Elastic constant C12 and Poisson's ratio across crystals of space group Fm-3m

This table holds calculated values of elastic constant C12 and Poisson's ratio for 14 crystals of space group Fm-3m. The calculations used PET-MAD-S 1.6 and were run in UPET 0.3.1.

```
crystal     C12 (GPa)  Poisson's ratio
Cs2NaYCl6         9.8           0.2489
Li3Ge            27.0           0.2131
Cs2HfI6           8.0           0.2785
Cs2RbBiH6         5.1           0.2484
ZrZn3            75.6           0.3726
Cs2SBrF6          5.0           0.3028
Cs2CdPbI6        10.7           0.3156
Cs2NaSbCl6        9.8           0.2616
Cs2LiLaCl6       14.2           0.2763
AlRe3           269.1           0.4011
InMo3           198.3           0.4184
Nb3W            121.3           0.4034
Ba2CaMoO6        54.5           0.2600
Nb3Mo            99.2           0.3909
```

Of all entries, InMo3 has the highest Poisson's ratio, 0.4184, and Li3Ge the lowest, 0.2131. The Poisson's ratio and the elastic constant C12 tend to move together. Where the Poisson's ratio is higher, the elastic constant C12 is mostly higher too.

An exception appears between Cs2SBrF6 (Poisson's ratio 0.3028, elastic constant C12 5.0 GPa) and Li3Ge (Poisson's ratio 0.2131, elastic constant C12 27.0 GPa). The Poisson's ratio is higher for Cs2SBrF6, but its elastic constant C12 is lower. AlRe3 and Nb3W nearly match in Poisson's ratio (0.4011 and 0.4034). In elastic constant C12 they are clearly apart, with 269.1 GPa for AlRe3 and 121.3 GPa for Nb3W. The mean Poisson's ratio is 0.2760 for the 7 crystals that contain caesium and 0.3514 for the remaining ones.